**Crystals of space group P3m1: calculated elastic constant C13, minimum optical phonon frequency and shear modulus**

We used SevenNet 0.13.0 with SevenNet-0 to calculate the elastic constant C13, minimum optical phonon frequency and shear modulus of 12 crystals of space group P3m1, and the table summarizes what came out.

<table>
<tr><th>crystal</th><th>C13 (GPa)</th><th>min. optical phonon at Γ (cm⁻¹)</th><th>shear modulus (GPa)</th></tr>
<tr><td>TiCrC</td><td>67.8</td><td>235</td><td>81.59</td></tr>
<tr><td>TiNbCN</td><td>132.9</td><td>132</td><td>115.92</td></tr>
<tr><td>Mg4SiGeO8</td><td>61.1</td><td>124</td><td>55.48</td></tr>
<tr><td>AlCoCu</td><td>92.0</td><td>111</td><td>53.92</td></tr>
<tr><td>Al2NiCu</td><td>104.1</td><td>99</td><td>36.42</td></tr>
<tr><td>Nb2WCN2</td><td>164.6</td><td>87</td><td>119.89</td></tr>
<tr><td>HfTa2CN2</td><td>258.2</td><td>72</td><td>82.12</td></tr>
<tr><td>In2NiAgPd</td><td>70.3</td><td>66</td><td>20.32</td></tr>
<tr><td>Si4GeSnC4</td><td>101.1</td><td>62</td><td>60.78</td></tr>
<tr><td>B6Sb5As</td><td>79.4</td><td>43</td><td>43.99</td></tr>
<tr><td>ZrWN2</td><td>224.3</td><td>34</td><td>98.33</td></tr>
<tr><td>Mg6TeSeS4</td><td>30.8</td><td>31</td><td>16.14</td></tr>
</table>

- HfTa2CN2 stands out with the highest elastic constant C13, 258.2 GPa, whereas the lowest value, 30.8 GPa, is found for Mg6TeSeS4.
- On the whole, crystals with a higher shear modulus also tend to have a higher elastic constant C13, although the trend is not without exceptions.
- A counterexample is TiCrC, whose shear modulus (81.59 GPa) is higher than that of Al2NiCu (36.42 GPa) but whose elastic constant C13 (67.8 GPa) is lower than the value for Al2NiCu (104.1 GPa).
- Averaged over the 4 crystals that contain nitrogen, the elastic constant C13 is 195.0 GPa, whereas the remaining crystals average 75.8 GPa.